# Computed density and bulk modulus of crystals of two elements

Here are density and bulk modulus for 14 crystals of two elements. The calculations used revPBE and were carried out in SIESTA.

```
crystal             density (g/cm³)  bulk modulus (GPa)
NaBr (P6_3/mmc)               2.413                  14
BaSr (CsCl type)              3.340                  19
Ba3Sr (Fm-3m)                 3.637                  20
CaMg2 (P6_3/mmc)              1.693                  29
Li3Au (Fm-3m)                 5.710                  36
LaBi (NiAs type)              7.369                  43
Al2Rh (P4/mmm)                5.021                 122
NiSi2 (fluorite)              4.646                 145
Al2Ir (P4/mmm)                7.823                 146
FePd3 (Cu3Au type)           10.402                 165
GaRu (CsCl type)              9.959                 180
RuSi (CsCl type)              8.354                 235
WMo (Cmmm)                   14.375                 283
WMo (CsCl type)              14.380                 284
```

The bulk modulus ranges from 14 GPa for NaBr to 284 GPa for WMo (CsCl type). The bulk moduli mostly follow the densities. A crystal with a higher density usually has a higher bulk modulus.

BaSr and CaMg2 are one exception to this. The density of BaSr is higher (3.340 g/cm³ against 1.693 g/cm³). Its bulk modulus is lower (19 GPa against 29 GPa). A further case runs against the tendency. For Li3Au, the density is 5.710 g/cm³, and for NiSi2 it is 4.646 g/cm³. The bulk modulus of Li3Au is lower, at 36 GPa compared to 145 GPa for NiSi2.